Calculated Young's modulus, elastic constant C44 and Poisson's ratio of crystals of three elements

My calculations with MACE-MPA-0 in MACE 0.3.16 gave the Young's modulus, elastic constant C44 and Poisson's ratio of the 14 crystals of three elements shown in the table.

```json
[
  {"crystal": "GaAgO2", "structure": "I-42d", "Young's modulus (GPa)": 37.7, "C44 (GPa)": 13.4, "Poisson's ratio": 0.4307},
  {"crystal": "Er2ZnSi", "structure": "P4/mmm", "Young's modulus (GPa)": 41.3, "C44 (GPa)": 24.8, "Poisson's ratio": 0.4103},
  {"crystal": "Mg4TeSe3", "structure": "P-43m", "Young's modulus (GPa)": 46.2, "C44 (GPa)": 24.2, "Poisson's ratio": 0.3314},
  {"crystal": "Mg2AgPt", "structure": "P4/mmm", "Young's modulus (GPa)": 87.0, "C44 (GPa)": 53.4, "Poisson's ratio": 0.3148},
  {"crystal": "Ge2SnC", "structure": "R3m", "Young's modulus (GPa)": 88.7, "C44 (GPa)": 29.8, "Poisson's ratio": 0.3390},
  {"crystal": "ZnBeS2", "structure": "P3m1", "Young's modulus (GPa)": 100.7, "C44 (GPa)": 32.1, "Poisson's ratio": 0.2885},
  {"crystal": "LiAlO2", "structure": "P4_12_12", "Young's modulus (GPa)": 134.8, "C44 (GPa)": 62.6, "Poisson's ratio": 0.2539},
  {"crystal": "PbAs2O6", "structure": "P-31m", "Young's modulus (GPa)": 134.8, "C44 (GPa)": 39.2, "Poisson's ratio": 0.2839},
  {"crystal": "GdGaO3", "structure": "R3c", "Young's modulus (GPa)": 153.6, "C44 (GPa)": 58.3, "Poisson's ratio": 0.2884},
  {"crystal": "Mg5HgO6", "structure": "P4/mmm", "Young's modulus (GPa)": 171.3, "C44 (GPa)": 68.5, "Poisson's ratio": 0.2594},
  {"crystal": "CaSnO3", "structure": "cubic perovskite", "Young's modulus (GPa)": 210.4, "C44 (GPa)": 71.4, "Poisson's ratio": 0.2662},
  {"crystal": "CoNi6Sn", "structure": "P4/mmm", "Young's modulus (GPa)": 224.6, "C44 (GPa)": 111.1, "Poisson's ratio": 0.3004},
  {"crystal": "VAl3O6", "structure": "R3", "Young's modulus (GPa)": 283.8, "C44 (GPa)": 102.6, "Poisson's ratio": 0.2840},
  {"crystal": "Ta3RuC2", "structure": "P6_3/mmc", "Young's modulus (GPa)": 320.8, "C44 (GPa)": 121.0, "Poisson's ratio": 0.2888}
]
```

At the top of the range for Young's modulus is Ta3RuC2 with 320.8 GPa, and at the bottom is GaAgO2 with 37.7 GPa. In general I found that a higher Young's modulus goes together with a higher elastic constant C44, but not in every case. For ZnBeS2 and Mg2AgPt, the relation is reversed. The Young's modulus of ZnBeS2 is higher (100.7 GPa against 87.0 GPa), but its elastic constant C44 is lower (32.1 GPa against 53.4 GPa).